I calculated the minimum direct gap, ionisation energy and electron affinity of 17 films with (11-20) faces with WC in GPAW 26.7.0 and list the results in the table below. Before these calculations, I relaxed the crystal structures with a different method, PBEsol.

| crystal | crystal structure | film | minimum direct gap (eV) | ionisation energy (eV) | electron affinity (eV) |
|---|---|---|---|---|---|
| KBrO3(11-20) | R3m | 5.9 Å | 4.53 | 6.638 | 2.13 |
| LiGaO2(11-20) | R-3m | 8.7 Å | 2.66 | 5.997 | 3.37 |
| MgZnTe2(11-20) | P3m1 | 6.6 Å | 2.39 | 5.618 | 3.34 |
| BaCaS2(11-20) | R-3m | 8.5 Å | 2.20 | 4.153 | 2.09 |
| CdZnS2(11-20) | – | 8 Å, S at the surface | 2.13 | 6.135 | 4.00 |
| MgZnSe2(11-20) | R3m | 12.2 Å | 2.07 | 5.949 | 3.88 |
| MgCdSeS(11-20) | P3m1 | 16.7 Å | 1.96 | 6.186 | 4.23 |
| AlP(11-20) | wurtzite | 11.6 Å | 1.74 | 5.782 | 4.04 |
| BaPbH6(11-20) | R-3m | 3.6 Å | 1.66 | 4.393 | 3.45 |
| AlGaInP3(11-20) | P3m1 | 7.9 Å | 1.53 | 5.430 | 4.11 |
| GaInSb2(11-20) | P3m1 | 8.9 Å | 1.18 | 4.673 | 3.70 |
| Ge3TeSeS(11-20) | P3m1 | 4.0 Å | 1.06 | 4.769 | 3.79 |
| HgCdTe2(11-20) | R3m | 9.2 Å | 1.01 | 5.046 | 4.03 |
| B2CS(11-20) | R3m | 8.7 Å | 0.95 | 4.749 | 4.20 |
| InTlS2(11-20) | R-3m | 7.7 Å | 0.92 | 5.442 | 4.52 |
| GaInBiSb(11-20) | R3m | 9.1 Å | 0.55 | 4.367 | 3.94 |
| BiSb(11-20) | R3m | 6.7 Å | 0.34 | 4.535 | 4.35 |

I find the largest minimum direct gap for KBrO3(11-20) and the smallest for BiSb(11-20), at 4.53 eV and 0.34 eV respectively. I observe a tendency for the minimum direct gap to decrease as the electron affinity increases, with some exceptions. Compare MgCdSeS(11-20) and GaInBiSb(11-20). The electron affinity of MgCdSeS(11-20) is larger (4.23 eV against 3.94 eV), but its minimum direct gap is larger (1.96 eV against 0.55 eV), contrary to the tendency. Likewise, the electron affinity of CdZnS2(11-20) (4.00 eV) is larger than that of BaPbH6(11-20) (3.45 eV), while the minimum direct gap of CdZnS2(11-20) (2.13 eV) is larger than that of BaPbH6(11-20) (1.66 eV). I find a similar electron affinity for KBrO3(11-20) and BaCaS2(11-20), 2.13 eV against 2.09 eV, while the minimum direct gap separates them clearly, 4.53 eV against 2.20 eV. Averaged over the 3 crystals that contain antimony, the minimum direct gap is 0.69 eV. The remaining crystals average 1.92 eV.